For 12 films that contain niobium, the work function, mean nearest-neighbour distance and density of states near the Fermi level come from calculations with PBE in VASP. The table collects them.

```
crystal          crystal structure    film  work function (eV)  mean nearest-neighbour distance (Å)  DOS within 0.2 eV of the Fermi level (states/eV per atom)
NbRu3(111)              Cu3Au type  11.2 Å               4.643                                2.667                                                      1.221
TiNbSi4(010)                  Amm2   3.6 Å               4.658                                2.467                                                      0.980
NbW2(100)                   I4/mmm   6.4 Å               4.241                                2.645                                                      0.928
TaNbW3(110)                   I4mm   9.1 Å               4.650                                2.711                                                      0.778
Nb2AsP(010)                   Imm2   8.6 Å               4.552                                2.527                                                      0.745
ScNbSi2(010)                Pmc2_1  10.4 Å               3.706                                2.532                                                      0.698
TiNbN2(11-20)                 P3m1   9.6 Å               3.454                                1.957                                                      0.545
Nb2MnSi6(001)                 C222  13.1 Å               3.821                                2.501                                                      0.511
TaNbSe3(010)                P2_1/m   6.9 Å               4.769                                2.503                                                      0.481
Ti4NbN5(100)                  I4/m  13.5 Å               2.947                                2.054                                                      0.448
TiNb2CN2(10-10)              P-3m1  10.7 Å               4.007                                2.060                                                      0.419
TaNbN2(010)                 Pmc2_1  17.2 Å               3.879                                2.029                                                      0.366
```

The density of states near the Fermi level ranges from 0.366 states/eV per atom for TaNbN2(010) to 1.221 states/eV per atom for NbRu3(111). In general, a larger mean nearest-neighbour distance goes with a higher density of states near the Fermi level.

ScNbSi2(010) and TiNbSi4(010) go against this. ScNbSi2(010) has a larger mean nearest-neighbour distance (2.532 Å against 2.467 Å), yet its density of states near the Fermi level is lower (0.698 states/eV per atom against 0.980 states/eV per atom). TiNb2CN2(10-10) and TiNbN2(11-20) form one more exception. The mean nearest-neighbour distance is larger for TiNb2CN2(10-10) (2.060 Å) than for TiNbN2(11-20) (1.957 Å). The density of states near the Fermi level, however, is lower for TiNb2CN2(10-10). It is 0.419 states/eV per atom, compared with 0.545 states/eV per atom for TiNbN2(11-20). The mean density of states near the Fermi level is 0.445 states/eV per atom for the 4 crystals that contain nitrogen, and 0.793 states/eV per atom for the others.